**Shear modulus, elastic constant C33 and mean nearest-neighbour distance computed for crystals that contain copper**

I calculated the shear modulus, elastic constant C33 and mean nearest-neighbour distance of 12 crystals that contain copper with SevenNet-0, using SevenNet, and the values are collected in the table below. Keep in mind that the mean atomic mass is not a computed result. It is fixed by the composition.

```
crystal             shear modulus (GPa)  mean atomic mass (u)  C33 (GPa)  mean nearest-neighbour distance (Å)
CuPdSn2 (P-3m1)                   15.37                 101.8      136.8                                 2.69
NiCu2Ag (I4/mmm)                  26.29                  73.4      141.1                                 2.63
Co2CuAg (R3m)                     34.47                  72.3      162.8                                 2.49
CoNiCuRu (I-4m2)                  40.59                  70.6      222.1                                 2.56
Nd2CuS4 (I4/mmm)                  23.78                  68.6      159.0                                 2.53
CoCu6Ag (P4/mmm)                  34.70                  68.5      144.6                                 2.54
Al6NiCuPt2 (P3m1)                 33.84                  67.4      210.6                                 2.48
CuIrO3 (R-3c)                     36.19                  60.8      210.8                                 1.92
Co5Cu3 (R-3m)                     50.78                  60.7      257.3                                 2.50
Rb3K3Cu2O2 (P-4m2)                10.37                  53.3       33.7                                 2.96
InCuO2 (P6_3/mmc)                 28.18                  52.6      296.3                                 1.94
LiCuSi (P-62m)                    24.66                  32.9       99.1                                 2.46
```

I see a general trend: a higher elastic constant C33 usually comes with a higher shear modulus. InCuO2 and CoCu6Ag don't fit the trend. Although InCuO2 has the higher elastic constant C33 (296.3 GPa versus 144.6 GPa), its shear modulus is lower: 28.18 GPa against 34.70 GPa. The shear modulus ranges from 10.37 GPa for Rb3K3Cu2O2 up to 50.78 GPa for Co5Cu3. If I take only the 4 crystals that contain cobalt, the shear modulus averages 40.14 GPa. The others average 24.84 GPa.